The table below gives the band gap and mean nearest-neighbour distance of 18 crystals that contain oxygen. All values were calculated with PBE in VASP. Keep in mind that PBE usually gives band gaps smaller than those found in measurements.

| crystal | structure | band gap (eV) | mean nearest-neighbour distance (Å) |
|---|---|---|---|
| Na5AuSO2 | P4/mmm | 1.97 | 2.289 |
| BaCaZrSnO6 | F-43m | 3.78 | 2.246 |
| CaZr2PbO6 | I-42m | 3.31 | 2.198 |
| Na3TaNb2O9 | P-3m1 | 1.81 | 2.150 |
| CaCdSn2O6 | R3 | 1.76 | 2.123 |
| Mg3ZnO4 | Imma | 2.37 | 2.121 |
| KLuTaAlO6 | P4mm | 1.89 | 2.066 |
| Mg2SnO4 | spinel | 1.90 | 2.025 |
| HfTi2NbO8 | Pm | 0.00 | 1.999 |
| YAlO3 | R-3c | 5.04 | 1.975 |
| TaGaO4 | Pmc2_1 | 2.94 | 1.954 |
| LuScAl2O6 | Pmma | 3.73 | 1.942 |
| AlGaO3 | P6_3/mmc | 2.63 | 1.940 |
| NbSiO4 | R-3m | 0.00 | 1.934 |
| NaIO4 | I4_1/a | 1.87 | 1.932 |
| Zr2GeO6 | C222 | 4.50 | 1.849 |
| Be3CoO4 | Amm2 | 0.18 | 1.668 |
| LuB3O6 | C2 | 5.16 | 1.459 |

Knowing the band gap of a crystal in this table tells little about its mean nearest-neighbour distance.